## Table of formation energy, density, mean nearest-neighbour distance and minimum direct gap, crystals that contain lanthanum

The table holds calculated formation energy, density, mean nearest-neighbour distance and minimum direct gap of 14 crystals that contain lanthanum. Method: LDA. Program: VASP. Volumes from LDA are usually slightly too small. So the densities are slightly too high.

<table>
<tr><th>crystal</th><th>structure</th><th>formation energy (eV/atom)</th><th>density (g/cm³)</th><th>mean nearest-neighbour distance (Å)</th><th>minimum direct gap (eV)</th></tr>
<tr><td>La2O3</td><td>P-3m1</td><td>-3.801</td><td>7.0</td><td>2.403</td><td>3.8</td></tr>
<tr><td>LaLuO3</td><td>R-3c</td><td>-3.826</td><td>8.5</td><td>2.193</td><td>3.8</td></tr>
<tr><td>RbLaF4</td><td>R-3m</td><td>-3.929</td><td>4.7</td><td>2.396</td><td>6.6</td></tr>
<tr><td>La3YO6</td><td>P3m1</td><td>-3.820</td><td>6.7</td><td>2.342</td><td>3.8</td></tr>
<tr><td>LiLaSb2O7</td><td>I-4m2</td><td>-2.266</td><td>5.7</td><td>2.022</td><td>0.4</td></tr>
<tr><td>La2I3F3</td><td>Amm2</td><td>-2.974</td><td>5.4</td><td>2.650</td><td>2.0</td></tr>
<tr><td>La2ScAlO6</td><td>C2/m</td><td>-3.849</td><td>6.4</td><td>2.003</td><td>4.1</td></tr>
<tr><td>KLaZr2O6</td><td>Pmm2</td><td>-3.599</td><td>5.5</td><td>2.166</td><td>3.3</td></tr>
<tr><td>LaNbPb2O6</td><td>Pmm2</td><td>-2.495</td><td>7.5</td><td>2.068</td><td>1.9</td></tr>
<tr><td>La2YNbO7</td><td>Ama2</td><td>-3.740</td><td>6.3</td><td>2.096</td><td>3.1</td></tr>
<tr><td>La2ScNbO7</td><td>Ama2</td><td>-3.692</td><td>6.1</td><td>2.055</td><td>3.4</td></tr>
<tr><td>La2HfPbO6</td><td>P2_1/c</td><td>-3.320</td><td>8.5</td><td>2.154</td><td>2.7</td></tr>
<tr><td>Ca2LiLaTi4O12</td><td>I4/mmm</td><td>-3.459</td><td>4.5</td><td>2.057</td><td>1.9</td></tr>
<tr><td>LaAgI4</td><td>Pmc2_1</td><td>-1.338</td><td>5.6</td><td>2.895</td><td>2.0</td></tr>
</table>

A higher formation energy mostly goes with a smaller minimum direct gap. La2I3F3 does not follow this. Its formation energy is higher than that of Ca2LiLaTi4O12, -2.974 eV/atom against -3.459 eV/atom. Yet its minimum direct gap is larger: 2.0 eV against 1.9 eV. A further exception follows. LaAgI4 has a higher formation energy than LaNbPb2O6 (-1.338 eV/atom against -2.495 eV/atom). Its minimum direct gap is larger (2.0 eV against 1.9 eV). RbLaF4 has the largest minimum direct gap in the table, 6.6 eV. The smallest minimum direct gap belongs to LiLaSb2O7, with 0.4 eV.